Here are the density and lattice parameter a of 7 crystals of space group I-42m that contain tellurium. None of these values is taken from experiment: each comes from my own LDA calculation in CP2K 2026.2.

```
crystal,density (g/cm³),a (Å)
Cs2HgSnTe4,6.199,8.89
CsAg2SbTe4,5.782,7.52
RbAg2SbTe4,5.726,7.51
KAg2SbTe4,5.321,7.23
NaAg2SbTe4,5.376,6.74
CdAg2SnTe4,6.158,6.36
Hg4TeS3,7.950,5.99
```

The lattice parameter a ranges from 5.99 Å for Hg4TeS3 up to 8.89 Å for Cs2HgSnTe4. Knowing the lattice parameter a of a crystal in this table tells me little about its density. I cannot tell from these calculations whether every crystal here can actually be made. Some of them are known only on paper.